Crystals of space group C222: lattice parameter c and minimum direct gap

The following table gives lattice parameter c and minimum direct gap for 6 crystals of space group C222, as calculated by the unnamed code at the r2SCAN+SOC level.

```json
[
  {"crystal": "Al5InP6", "c (Å)": 5.55, "minimum direct gap (eV)": 1.96},
  {"crystal": "Al5InAs6", "c (Å)": 5.75, "minimum direct gap (eV)": 1.77},
  {"crystal": "Si2SnO6", "c (Å)": 5.86, "minimum direct gap (eV)": 4.01},
  {"crystal": "HfSi2O6", "c (Å)": 5.97, "minimum direct gap (eV)": 5.77},
  {"crystal": "TiSi2O6", "c (Å)": 5.81, "minimum direct gap (eV)": 4.76},
  {"crystal": "ZrSi2O6", "c (Å)": 5.99, "minimum direct gap (eV)": 5.82}
]
```

Among the crystals listed, lattice parameter c is largest for ZrSi2O6 and smallest for Al5InP6, with 5.99 Å and 5.55 Å respectively. Lattice parameter c and minimum direct gap tend to rise together across the table. The tendency does not hold for Al5InAs6 compared with Al5InP6. Although Al5InAs6 has the larger lattice parameter c (5.75 Å, against 5.55 Å for Al5InP6), its minimum direct gap of 1.77 eV is smaller than the 1.96 eV of Al5InP6.